For 14 crystals of space group P4/mmm, I calculated the minimum optical phonon frequency, density, elastic constant C13 and bulk modulus with MACE-MPA-0 in MACE, and the results are in the table below.

```
crystal     min. optical phonon at Γ (cm⁻¹)  density (g/cm³)  C13 (GPa)  bulk modulus (GPa)
Co3Pt2W5                               46.9            17.54     210.12               312.2
Hf5WN6                                 32.6            14.03     182.94               301.6
Al2Fe6C                               157.4             6.73     176.17               200.3
TiIr2W                                 68.8            17.19     171.06               253.6
V2MnFe                                155.2             7.49     143.24               210.7
Ti5Cu3                                 78.1             5.88     125.86               134.2
SrEuTi2O6                             -28.6             5.84     105.88               176.9
Hf2VRh                                 75.7            11.98      95.33               147.1
Er2ZnSi                                57.4             8.32      60.11                76.7
La2Al8Ru                               92.4             4.41      43.81                79.9
EuHfSO2                              -152.3             7.57      35.85                99.8
ZrVSiC                               -164.1             5.43      29.42               123.7
CaLi4Se2I2                             36.8             3.22      14.96                20.4
Eu2TeS                                 37.4             6.31      13.56                41.8
```

Crystals with a higher bulk modulus mostly have a higher elastic constant C13 as well, though not in every case. Against this, ZrVSiC has a higher bulk modulus than Er2ZnSi (123.7 GPa against 76.7 GPa), while its elastic constant C13 is lower: 29.42 GPa against 60.11 GPa.

Co3Pt2W5 has the highest elastic constant C13 in the table, at 210.12 GPa, and Eu2TeS the lowest, at 13.56 GPa. Taking the 3 crystals that contain tungsten, the mean elastic constant C13 is 188.04 GPa, against 76.74 GPa for the rest.

In the phonon table, a negative frequency stands for an imaginary one. This means the structure is not stable in this form.